Computed density of states near the Fermi level and Fermi velocity for a set of crystals that contain palladium

Calculations with LDA in SIESTA 5.4.2 provided the density of states near the Fermi level and Fermi velocity of 11 crystals that contain palladium, which are presented in the following table. Structural relaxation was carried out beforehand with a different method, PBE. It should be added that the mean atomic mass follows from the formula alone and is not an outcome of the calculations.

| crystal | DOS within 0.2 eV of the Fermi level (states/eV per atom) | mean Fermi velocity (×10⁵ m/s) | mean atomic mass (u) |
|---|---|---|---|
| ScZnAlPd (F-43m) | 0.43 | 5.4 | 60.9 |
| Ti2Pd (I4/mmm) | 0.67 | 4.0 | 67.4 |
| CoNi2Pd (Cmmm) | 1.47 | 2.3 | 70.7 |
| NiPdGe2 (Pmm2) | 0.30 | 6.2 | 77.6 |
| PdPtSi2 (P4/mmm) | 0.37 | 8.1 | 89.4 |
| FePd3 (Cu3Au type) | 0.87 | 2.9 | 93.8 |
| Sc2PdPt (Heusler) | 0.69 | 5.6 | 97.9 |
| Fe2PdPt (P4mm) | 0.78 | 3.5 | 103.3 |
| Ni2PdPt (P4mm) | 1.58 | 2.4 | 104.7 |
| PdSb (NiAs type) | 0.47 | 7.7 | 114.1 |
| CoPdPtRu (Pmmm) | 1.68 | 2.9 | 115.4 |

- On the whole, a higher Fermi velocity is accompanied by a lower density of states near the Fermi level.
- One departure from the trend concerns CoPdPtRu and CoNi2Pd. With 2.9 ×10⁵ m/s against 2.3 ×10⁵ m/s, CoPdPtRu has the higher Fermi velocity, but its density of states near the Fermi level (1.68 states/eV per atom) is higher than that of CoNi2Pd (1.47 states/eV per atom).
- With a Fermi velocity of 8.1 ×10⁵ m/s, PdPtSi2 stands at the top of the set. CoNi2Pd stands at the bottom, with 2.3 ×10⁵ m/s.